## Table of volumes per atom for crystals of space group Fddd

Below are the volumes per atom of 6 crystals of space group Fddd. They were calculated, not measured. The method was r2SCAN, and the program was the unnamed code. Mean atomic masses come from the formulas alone. No calculation was needed for them.

| crystal | mean atomic mass (u) | volume per atom (Å³) |
|---|---|---|
| Ni | 58.69 | 10.55 |
| Fe | 55.84 | 10.11 |
| Al2Ru | 51.68 | 13.74 |
| TiSi2 | 34.68 | 13.97 |
| SiO2 | 20.03 | 13.65 |
| CaH2F4 | 16.87 | 10.53 |

No clear tendency links the volume per atom to the mean atomic mass here.